Computed work function and density of states near the Fermi level for films with (010) faces that contain germanium

Calculations with PBEsol in SIESTA 5.4.2 gave the work function and density of states near the Fermi level of 16 films with (010) faces that contain germanium, which are listed in the table. All structures were taken from prior relaxations with PBE.

| crystal | crystal structure | film | work function (eV) | DOS within 0.2 eV of the Fermi level (states/eV per atom) |
|---|---|---|---|---|
| PdPtSiGe(010) | P2_1/m | 5.4 Å | 4.59 | 0.44 |
| MoGe2(010) | Pnma | 7.0 Å | 4.43 | 0.47 |
| W2MoSi3Ge3(010) | Cm | 9.3 Å | 4.37 | 0.59 |
| MoSiGe(010) | Cmmm | 12.1 Å | 4.39 | 0.41 |
| NiPtSiGe(010) | Pmc2_1 | 18.0 Å | 4.61 | 0.41 |
| Ni2Pt2SiGe3(010) | – | 11 Å, Si at the surface | 4.77 | 0.41 |
| NiPdGe2(010) | P2_1/m | 7.1 Å | 4.46 | 0.48 |
| Pt2SiGe(010) | P2_1/m | 5.5 Å | 4.71 | 0.47 |
| Si6GeC(010) | Cm | 5.6 Å | 4.77 | 0.25 |
| NiPtGe2(010) | Pmc2_1 | 18.2 Å | 4.69 | 0.45 |
| TiTaSiGe(010) | Cm | 7.1 Å | 4.13 | 0.81 |
| Pt4SiGe(010) | C2/m | 6.0 Å | 4.94 | 0.33 |
| Si2GeSnC2(010) | Cm | 5.2 Å | 4.89 | 0.41 |
| TiGe2(010) | Fddd | 10.8 Å | 4.47 | 0.54 |
| NiGe(010) | Pmmn | 8.4 Å | 4.54 | 0.36 |
| Ni2SiGe(010) | Pmc2_1 | 17.2 Å | 4.19 | 0.45 |

Where the work function was larger, the density of states near the Fermi level was usually lower. An exception appeared between Pt2SiGe(010) and MoSiGe(010). The work function was 4.71 eV for Pt2SiGe(010) and 4.39 eV for MoSiGe(010), but the density of states near the Fermi level was 0.47 states/eV per atom and 0.41 states/eV per atom, so the density of states near the Fermi level of Pt2SiGe(010) was higher. TiGe2(010) and Ni2SiGe(010) formed a further exception. TiGe2(010) had the larger work function (4.47 eV against 4.19 eV), yet its density of states near the Fermi level was higher (0.54 states/eV per atom against 0.45 states/eV per atom). Across the table, the density of states near the Fermi level ranged from 0.25 states/eV per atom for Si6GeC(010) to 0.81 states/eV per atom for TiTaSiGe(010).